Logged here are 6 crystals of space group P2 with their lattice parameter b, lattice parameter c and maximum atomic spin moment, computed at the r2SCAN level using VASP.

| crystal | b (Å) | c (Å) | max. spin moment of an atom (μB) |
|---|---|---|---|
| ZrHfCoNi3Si4 | 5.291 | 5.479 | 1.01 |
| Hf2TiVO8 | 5.496 | 5.707 | 0.97 |
| HfTiNbMoO8 | 5.553 | 5.711 | 2.32 |
| Hf2TiTaO8 | 5.603 | 5.761 | 0.84 |
| LaTiTaNbO8 | 5.739 | 5.251 | 0.83 |
| MgCuMo2O8 | 5.746 | 4.850 | 0.69 |

For maximum atomic spin moment, the extremes are HfTiNbMoO8 at 2.32 μB and MgCuMo2O8 at 0.69 μB, the former being the largest and the latter the smallest in the set. There is a general tendency in the table for a larger lattice parameter b to go with a smaller maximum atomic spin moment, although it does not hold for every pair. HfTiNbMoO8 goes against this: its lattice parameter b is larger than that of ZrHfCoNi3Si4 (5.553 Å against 5.291 Å), yet its maximum atomic spin moment is larger (2.32 μB against 1.01 μB).